The table below lists mean nearest-neighbour distance and surface energy for 7 films with (100) faces, calculated with PET-OMAD-S in UPET.

```
crystal	crystal structure	film	mean nearest-neighbour distance (Å)	surface energy (J/m²)
LaRu2As2(100)	I4/mmm	6.3 Å	2.55	1.54
Ta2WMo2(100)	C2/m	19.4 Å	2.67	3.11
LaAgSO(100)	P4/nmm	8.1 Å	2.39	0.56
CoNiSi2(100)	Pmn2_1	6.3 Å	2.22	2.30
LaPd2Sb2(100)	P4/nmm	4.6 Å	2.69	0.67
WSiGe(100)	C2/m	8.0 Å	2.58	2.01
Zr4ZnPt(100)	C2/m	10.9 Å	2.75	1.99
```

The largest mean nearest-neighbour distance in the table belongs to Zr4ZnPt(100) (2.75 Å), the smallest to CoNiSi2(100) (2.22 Å). Knowing the surface energy of a crystal here tells you little about its mean nearest-neighbour distance.